**Computed minimum optical phonon frequency, transverse speed of sound and formation energy for crystals of space group C2/m**

For 10 crystals of space group C2/m, the minimum optical phonon frequency, transverse speed of sound and formation energy were calculated with r2SCAN using the unnamed plane-wave code. The results are tabulated below.

```
crystal    min. optical phonon at Γ (cm⁻¹)  transverse speed of sound (km/s)  formation energy (eV/atom)
Sc3AlN4                              192.4                             6.136                       -1.92
TiO2                                 126.3                             4.264                       -3.33
Sr4GeSnO8                             70.4                             3.646                       -2.66
ZnSnO3                                77.3                             2.835                       -1.73
IrGe                                 -73.2                             2.601                       -0.21
LaInCu2O4                             70.5                             2.167                       -1.85
CdPb5S6                               37.4                             1.952                       -0.69
InCu7O4                               33.7                             1.124                       -0.49
Tl2CuAuO2                             43.9                             0.754                       -0.45
InAu7O4                               11.2                             0.643                       -0.07
```

Crystals with a higher transverse speed of sound mostly had a lower formation energy. Against this tendency, the formation energy of IrGe (-0.21 eV/atom) was higher than that of CdPb5S6 (-0.69 eV/atom), even though IrGe had the higher transverse speed of sound (2.601 km/s against 1.952 km/s). The highest transverse speed of sound in the table was found for Sc3AlN4, at 6.136 km/s. The lowest transverse speed of sound was that of InAu7O4, at 0.643 km/s.

In the phonon table, a minus sign marked an imaginary frequency. A structure with such a frequency was not stable in this form.